The table below lists the density and volume per atom of 15 crystals of space group R3m, as I calculated them with r2SCAN in VASP 6.6.1.

| crystal | density (g/cm³) | volume per atom (Å³) |
|---|---|---|
| Si12Ge3Sn | 3.272 | 21.4 |
| AlGaIn3Sb5 | 5.320 | 32.8 |
| ZnBeS2 | 3.384 | 17.0 |
| Al2GaInN4 | 5.135 | 11.9 |
| Ga2In2SbAs3 | 5.462 | 27.2 |
| ZnCdSeS | 4.986 | 24.0 |
| LuYZn17 | 7.825 | 15.4 |
| AlGa3TlSb5 | 5.691 | 30.6 |
| InAgSn | 8.056 | 23.5 |
| Si9Sn | 2.882 | 21.4 |
| MoSi7C8 | 3.788 | 10.6 |
| AlCuS2 | 3.473 | 18.5 |
| GeTe | 5.954 | 27.9 |
| Al2CuAg | 6.207 | 15.1 |
| Si7Ge | 2.739 | 20.4 |

The density ranges from 2.739 g/cm³ for Si7Ge to 8.056 g/cm³ for InAgSn. Sorting the crystals by volume per atom does not bring their density into any recognisable order. I computed each density as the mean atomic mass over the volume per atom, taking the mass in u and the volume in Å³ and multiplying the quotient by 1.6605 to obtain g/cm³.